**Crystals of four elements: band gap and effective hole mass**

The following table presents calculated values of the band gap and effective hole mass for 6 crystals of four elements. The calculations were performed in SIESTA 5.4.2 with PBE. The calculations were performed on crystal structures that had first been relaxed with r2SCAN.

| crystal | band gap (eV) | hole mass (mₑ) |
|---|---|---|
| Ti2SnPbO6 (P4/mmm) | 1.25 | 0.4 |
| RbCa4AsO3 (P-6m2) | 1.45 | 2.1 |
| HfSi2GeO8 (Pmmm) | 1.58 | 1.7 |
| ZrHfTi2O8 (C2/m) | 2.07 | 1.9 |
| CaHf2PbO6 (I-42m) | 3.41 | 1.4 |
| Ba3Si6N2O12 (P-3) | 4.90 | 1.9 |

The band gap ranges from 1.25 eV for Ti2SnPbO6 to 4.90 eV for Ba3Si6N2O12. The band gap does not appear to follow the effective hole mass in any consistent way across this set of crystals. Band gaps calculated with PBE are usually smaller than measured values.